## Distance to the site's neighbours and density of states near the Fermi level of point defects in crystals that contain selenium

This record gives calculated distance to the site's neighbours and density of states near the Fermi level for 9 point defects in crystals that contain selenium. The calculations were run in GPAW with PBE.

```
crystal,crystal structure,defect,mean distance to neighbours (Å),DOS within 0.4 eV of the Fermi level (states/eV per atom)
NbSe2,–,"12.5% As, sheet",2.5743,0.8
VSe2,–,"12.5% As, sheet",2.5230,0.6
PdSe2,Pa-3,"Ir-doped, cell of 24 atoms",2.5271,0.6
TaSe2,–,"8.33% Y, sheet",2.8265,0.6
ScNbTe2Se2,–,"16.7% Sn, sheet",2.9332,0.4
NbSbSe4,–,"25% Pb, sheet",3.0216,0.3
TiSe2,–,"Zr-doped, sheet, cell of 36 atoms",2.6685,0.3
PtSe2,–,"8.33% Bi, sheet",2.8436,0.1
Cd2SeS,R-3m,14.3% Br,2.9908,0.1
```

The distance to the site's neighbours ranged from 2.5230 Å for VSe2 with 12.5% As to 3.0216 Å for NbSbSe4 with 25% Pb. In most cases, the crystals with the larger distance to the site's neighbours showed the lower density of states near the Fermi level. Against the tendency, NbSe2 with 12.5% As shows a larger distance to the site's neighbours than VSe2 with 12.5% As (2.5743 Å vs. 2.5230 Å), while its density of states near the Fermi level is higher (0.8 states/eV per atom vs. 0.6 states/eV per atom). Comparing NbSbSe4 with 25% Pb with PtSe2 with 8.33% Bi gave one more exception. For NbSbSe4 with 25% Pb, the distance to the site's neighbours was larger (3.0216 Å as opposed to 2.8436 Å), whereas the density of states near the Fermi level was higher (0.3 states/eV per atom as opposed to 0.1 states/eV per atom). The distance to the site's neighbours of TaSe2 with 8.33% Y (2.8265 Å) was close to that of PtSe2 with 8.33% Bi (2.8436 Å), while the density of states near the Fermi level differed markedly, at 0.6 states/eV per atom and 0.1 states/eV per atom.